The table below lists the calculated density of states near the Fermi level and work function of 9 films with (100) faces. All values were obtained with PBEsol+D3(BJ) in GPAW 26.7.0. These calculations start from structures that had previously been relaxed with PBEsol.

| crystal | crystal structure | film | DOS within 0.2 eV of the Fermi level (states/eV per atom) | work function (eV) |
|---|---|---|---|---|
| RbO2(100) | – | 10 Å, Rb at the surface | 1.96 | 3.77 |
| InAgSe2(100) | P4/nmm | 5.9 Å | 0.59 | 4.79 |
| Cu3Sn(100) | Pmmn | 4.3 Å | 0.51 | 4.60 |
| BaAl4(100) | I4/mmm | 9.0 Å | 0.49 | 3.55 |
| InSb(100) | I-4m2 | 14.5 Å | 0.46 | 4.26 |
| LiLaBi2(100) | P4/nmm | 9.1 Å | 0.44 | 3.78 |
| CuAu3Sn4(100) | C2/m | 16.1 Å | 0.43 | 4.25 |
| MgGaN(100) | P4/nmm | 6.3 Å | 0.18 | 3.67 |
| Si3GeC2(100) | I-4m2 | 9.8 Å | 0.13 | 4.48 |

In this table, the work function and the density of states near the Fermi level show no clear relation to each other. The density of states near the Fermi level ranges from 0.13 states/eV per atom for Si3GeC2(100) to 1.96 states/eV per atom for RbO2(100).